This table holds calculated values of the mean nearest-neighbour distance and formation energy for 6 crystals of space group Pnma. The calculations were done in CP2K at the optB88-vdW level.

```
crystal  mean nearest-neighbour distance (Å)  formation energy (eV/atom)
CsI3                                  3.1988                       −1.29
SnS                                   2.6893                       −0.62
Al2Ru                                 2.5769                       −0.59
GeS                                   2.4846                       −0.49
PdSi                                  2.4584                       −0.40
IrGe                                  2.5133                       −0.17
```

Crystals with a larger mean nearest-neighbour distance mostly have a lower formation energy, although this is a tendency rather than a strict rule. An exception appears with IrGe and GeS. The formation energy of IrGe is higher (−0.17 eV/atom, against −0.49 eV/atom for GeS), even though IrGe has the larger mean nearest-neighbour distance (2.5133 Å, against 2.4846 Å). Among these crystals, CsI3 has the largest mean nearest-neighbour distance, at 3.1988 Å, and PdSi the smallest mean nearest-neighbour distance, at 2.4584 Å.